### Lattice parameter a, density and band gap calculated for crystals of space group P3m1

Using the unnamed code with HSE06, we calculated the lattice parameter a, density and band gap of 10 crystals of space group P3m1. The table summarizes the values. Unlike the other columns, the mean atomic mass comes from the formula alone, not from the calculations.

```
crystal,mean atomic mass (u),a (Å),density (g/cm³),band gap (eV)
TaNb3CN3,64.21,3.186,8.14,0.000
Zn3HgS4,65.62,3.911,5.10,1.882
GaAlSb2,85.06,4.339,4.85,0.888
Si5Ge6Pb,65.28,3.984,4.75,0.000
AlInAs2,72.91,4.156,4.72,1.135
Mg2ZnCdO4,36.30,3.335,4.67,2.284
GaAlAs2,61.64,4.008,4.46,1.622
AlBAs2,46.91,3.663,4.32,0.720
AlInAsP,61.92,4.074,4.25,1.604
GaAlP2,39.66,3.859,3.22,2.305
```

The density ranges from 3.22 g/cm³ for GaAlP2 to 8.14 g/cm³ for TaNb3CN3. In most cases, a higher mean atomic mass goes together with a higher density. Comparing AlInAs2 with TaNb3CN3 shows an exception. The mean atomic mass of AlInAs2 is higher (72.91 u against 64.21 u), while its density is lower (4.72 g/cm³ against 8.14 g/cm³). The volume per atom explains the result. At 25.62 Å³, the atoms of AlInAs2 take up more room than those of TaNb3CN3, at 13.10 Å³. Since density is mean atomic mass divided by volume per atom, this makes AlInAs2 the less dense crystal despite its heavier atoms. For GaAlP2 3.22 g/cm³, GaAlAs2 4.46 g/cm³, GaAlSb2 4.85 g/cm³, where a single element moves down its group, the density goes up at each step. The mean density is 4.30 g/cm³ for the 6 crystals that contain aluminium, and 5.67 g/cm³ for all the others.

Whether all of these crystals can be made is not something these calculations can tell. Some of them are known only on paper.